# Table of density and mean nearest-neighbour distance for crystals of four elements

Below are the density and mean nearest-neighbour distance of 7 crystals of four elements. They were calculated, not measured. The method was PET-OMat-S, and the program was UPET 0.3.1. The column of mean atomic mass was not calculated. It is derived from each formula.

```
crystal      structure  density (g/cm³)  mean nearest-neighbour distance (Å)  mean atomic mass (u)
SrLi2PbN2         Fmmm            5.248                                 2.17                    56
Sr2NiOsO6       P4/mmm            6.819                                 2.11                    52
Al2In3Sb4As        R3m            4.905                                 2.73                    96
SrCd2BiSb         P3m1            6.548                                 3.07                   129
TiNbAl3Cu3       P-4m2            5.835                                 2.70                    52
Al3Ga3SbAs5       P3m1            4.399                                 2.51                    66
CdSn2TeSe2        Imm2            6.224                                 2.93                   106
```

No crystal in the table exceeds the mean nearest-neighbour distance of SrCd2BiSb, which is 3.07 Å. None falls below that of Sr2NiOsO6, which is 2.11 Å. The mean atomic mass and the mean nearest-neighbour distance tend to rise together. This holds for most, though not necessarily all, entries. Compare SrLi2PbN2 with TiNbAl3Cu3. SrLi2PbN2 has the higher mean atomic mass of the two, 56 u against 52 u. Its mean nearest-neighbour distance is still smaller, 2.17 Å against 2.70 Å. This pair is an exception.

Whether all of these crystals can be made is not settled by calculations of this kind. Some are known only on paper.